Calculated lattice parameter a and band gap for crystals of space group Fmm2 that contain sulfur

Using the unnamed code at the PBEsol level, we have calculated the lattice parameter a and band gap of 6 crystals of space group Fmm2 that contain sulfur, and the table below sets them side by side.

```
crystal    a (Å)  band gap (eV)
FeCu2SnS4  7.601           0.00
Sn2Se3S    7.343           0.00
Pb2Se3S    7.656           0.00
Si2Se3S    6.389           0.00
Pb2SeS3    7.528           0.00
Ge2Se3S    6.911           0.00
```

The lattice parameter a is largest for Pb2Se3S, where it reaches 7.656 Å, and smallest for Si2Se3S, where it comes to 6.389 Å. Setting the lattice parameter a beside the band gap, we see no recognizable trend in the values of this table. Consider Si2Se3S 6.389 Å, Ge2Se3S 6.911 Å, Sn2Se3S 7.343 Å, Pb2Se3S 7.656 Å. Here one element moves down its group of the periodic table, and the lattice parameter a grows steadily from one member to the next. The band gaps obtained with PBEsol generally fall below the measured ones.